Computed formation energy and mean nearest-neighbour distance for crystals that contain copper

All values of formation energy and mean nearest-neighbour distance in the table refer to 9 crystals that contain copper and were computed with CP2K at the LDA level.

```
crystal           formation energy (eV/atom)  mean nearest-neighbour distance (Å)
CuTe (Pmmn)                          −0.0262                               2.5782
Al2Cu (C2/m)                         −0.0853                               2.5852
Al2Cu (I4/mcm)                       −0.1879                               2.4872
CuS2 (Pa-3)                          −0.3515                               2.1479
In5CuSe8 (P-42m)                     −0.4751                               2.5139
Al2CuGeS5 (P3m1)                     −0.7927                               2.3817
CuSnO2 (P4mm)                        −0.9246                               2.0002
InCuSn2O6 (Amm2)                     −1.1777                               1.9818
AlCuF4 (P-43m)                       −2.6036                               1.7278
```

The mean nearest-neighbour distance ranges from 1.7278 Å for AlCuF4 to 2.5852 Å for Al2Cu (C2/m). A higher formation energy is mostly found in crystals whose mean nearest-neighbour distance is also larger. For Al2Cu (C2/m) and CuTe the tendency does not hold. With 2.5852 Å, the mean nearest-neighbour distance of Al2Cu (C2/m) is larger than the 2.5782 Å of CuTe, yet its formation energy, −0.0853 eV/atom, is lower than −0.0262 eV/atom.